Point defects in crystals that contain ruthenium: calculated distance to the site's neighbours and substitution energy

The table lists the distance to the site's neighbours and substitution energy of 8 point defects in crystals that contain ruthenium, as calculated with r2SCAN in the unnamed code.

```
crystal,crystal structure,defect,mean distance to neighbours (Å),substitution energy (eV)
Ba2TiRuO6,P4/mmm,"Cs-doped, cell of 30 atoms",2.896,4.753
RuB2,Pmmn,"P-doped, cell of 24 atoms",2.041,1.510
SrCaRu2O6,Amm2,"Cl-doped, cell of 30 atoms",2.251,2.680
RuO2,P4_2/mnm,"H-doped, cell of 24 atoms",1.919,2.629
Al2Ru,I4/mmm,"Cd-doped, cell of 48 atoms",2.845,2.200
Ru,hcp,"Be-doped, cell of 36 atoms",2.668,0.557
AlRu,CsCl type,"Pd-doped, cell of 32 atoms",2.630,-0.976
IrRu,Cm,"Mo-doped, cell of 30 atoms",2.704,-1.039
```

- The lowest substitution energy was calculated for Mo-doped IrRu and the highest for Cs-doped Ba2TiRuO6, with values of -1.039 eV and 4.753 eV respectively.
- Across these crystals, the distance to the site's neighbours gives no clear indication of the substitution energy.
- The mean substitution energy is 3.354 eV for the 3 crystals that contain oxygen and 0.450 eV for all others.

The defect energies are calculated for neutral defects, with atoms exchanged with the pure elements.